# Calculated degree of spin polarisation near the Fermi level, net spin moment per atom and density of states near the Fermi level of crystals that contain silicon

All of the numbers in the following table come from calculations with r2SCAN, run in the unnamed plane-wave code. They give the degree of spin polarisation near the Fermi level, net spin moment per atom and density of states near the Fermi level of 9 crystals that contain silicon.

```
crystal,structure,degree of spin polarisation (%),net moment per atom (μB),DOS within 0.2 eV of the Fermi level (states/eV per atom)
DyTiSi,P4/nmm,64.08,2.04,2.44
VCo2Si,Heusler,99.72,0.75,0.62
V2CoNi2Si4,P3m1,52.74,0.17,0.40
CrCo2Si,Heusler,99.98,1.00,0.45
Co2Pt2SiGe,P-6m2,19.46,0.52,0.34
CoMoSi4,Cmmm,11.31,0.33,0.40
Zr2CoNi2RuSi4,C222,2.92,0.10,0.40
VSi3C4,P3m1,29.86,0.11,0.15
YTiSi,P4/nmm,28.98,0.15,0.45
```

Reading down the column, we find that the degree of spin polarisation near the Fermi level is highest for CrCo2Si, at 99.98 %, and lowest for Zr2CoNi2RuSi4, at 2.92 %. The net spin moment per atom and the degree of spin polarisation near the Fermi level generally go up together here: where the net spin moment per atom is larger, the degree of spin polarisation near the Fermi level is usually higher too. Not every pair follows the trend, however. CoMoSi4 has a larger net spin moment per atom than VSi3C4, with 0.33 μB compared with 0.11 μB, but its degree of spin polarisation near the Fermi level of 11.31 % is lower than the 29.86 % of VSi3C4.